We calculated the distance to the site's neighbours and gap between filled and empty levels of 12 potassium-doped crystals with PBE. The calculations were run in VASP 6.6.1. The results are in the table.

```
crystal     crystal structure                     defect  mean distance to neighbours (Å)  gap between filled and empty levels (eV)
NaLiTaNbO6                 R3  K-doped, cell of 40 atoms                             2.63                                       3.1
Sr2HfTiO6                I4/m  K-doped, cell of 30 atoms                             2.90                                       0.0
Sr2ZrHfO6                I4/m  K-doped, cell of 40 atoms                             2.92                                       0.0
CsHF2                  I4/mcm  K-doped, cell of 32 atoms                             2.94                                       6.5
Ba2MgB6O12                R-3  K-doped, cell of 42 atoms                             2.95                                       0.0
Ba3Zr2HfO9             P4/mmm  K-doped, cell of 30 atoms                             3.03                                       0.0
Na2Se            antifluorite  K-doped, cell of 48 atoms                             3.12                                       2.0
RbScCdN2                P-4m2  K-doped, cell of 30 atoms                             3.15                                       0.4
RbLuSe2                  R-3m  K-doped, cell of 28 atoms                             3.40                                       2.0
BaMg2Bi2                P-3m1  K-doped, cell of 30 atoms                             3.59                                       0.0
Cs2TeCl6                Fm-3m  K-doped, cell of 36 atoms                             3.74                                       2.7
CsMnI3               P6_3/mmc  K-doped, cell of 30 atoms                             4.20                                       1.8
```

There is no clear trend between distance to the site's neighbours and gap between filled and empty levels in this set of crystals.